Computed maximum zone-centre phonon frequency without LO shift and volume per atom across crystals of space group Immm

What follows is a table of maximum zone-centre phonon frequency without LO shift and volume per atom for 11 crystals of space group Immm, computed with PBEsol in VASP 6.6.1.

| crystal | max. phonon at Γ, no LO shift (cm⁻¹) | volume per atom (Å³) |
|---|---|---|
| PdW2B2 | 803.05 | 11.20 |
| Ca2PdO3 | 741.90 | 12.93 |
| Hf2SnO6 | 657.59 | 10.71 |
| Y2Ga3N5 | 644.75 | 11.61 |
| Li2CuO2 | 623.22 | 9.73 |
| Cs3HF2 | 587.08 | 27.50 |
| Sr2CuO3 | 528.66 | 14.28 |
| CaS2 | 461.06 | 22.59 |
| TaPd2 | 207.97 | 15.27 |
| AuPd2 | 182.03 | 15.33 |
| AgAu2 | 142.74 | 16.84 |

The largest volume per atom in the table belongs to Cs3HF2 at 27.50 Å³, and the smallest to Li2CuO2 at 9.73 Å³. By and large, the volume per atom is smaller for crystals whose maximum zone-centre phonon frequency without LO shift is higher. An exception shows up with Ca2PdO3, whose maximum zone-centre phonon frequency without LO shift of 741.90 cm⁻¹ is higher than that of Li2CuO2 (623.22 cm⁻¹). Its volume per atom, 12.93 Å³, is nonetheless larger than the 9.73 Å³ of Li2CuO2. Mean volume per atom: 11.91 Å³ for the 4 crystals that contain oxygen, 17.19 Å³ for all the others.